Below you will find 10 crystals of space group P-6m2 with their density, elastic constant C12 and basal-plane thermal expansion coefficient at 300 K, all of them computed with PBEsol in VASP 6.6.1.

```
crystal	density (g/cm³)	C12 (GPa)	basal-plane thermal expansion coefficient at 300 K (×10⁻⁶/K)
RbSrCO3F	3.638	34.0	21.6
Al2CuPt	9.129	113.6	19.0
Al2NiCu	5.742	91.6	17.2
BaAgAs	6.604	44.5	12.3
Al2CuIr	9.307	94.0	12.3
NiRu2Mo	11.184	211.1	8.0
BaPdAs	6.983	74.9	8.0
ZrMoC2	7.838	191.8	5.2
Ta2VN3	12.630	202.5	4.8
Ta2NbN3	12.908	216.7	4.2
```

Of all the crystals here, RbSrCO3F has the largest basal-plane thermal expansion coefficient at 300 K (21.6 ×10⁻⁶/K), while Ta2NbN3 has the smallest (4.2 ×10⁻⁶/K). Looking down the columns, the crystals with the higher density usually have the smaller basal-plane thermal expansion coefficient at 300 K. Al2CuPt and BaAgAs go against this. The density of Al2CuPt is higher (9.129 g/cm³ against 6.604 g/cm³), but its basal-plane thermal expansion coefficient at 300 K is larger than that of BaAgAs (19.0 ×10⁻⁶/K against 12.3 ×10⁻⁶/K). For the 3 crystals that contain copper, the average basal-plane thermal expansion coefficient at 300 K is 16.2 ×10⁻⁶/K. For all the others it is 9.2 ×10⁻⁶/K.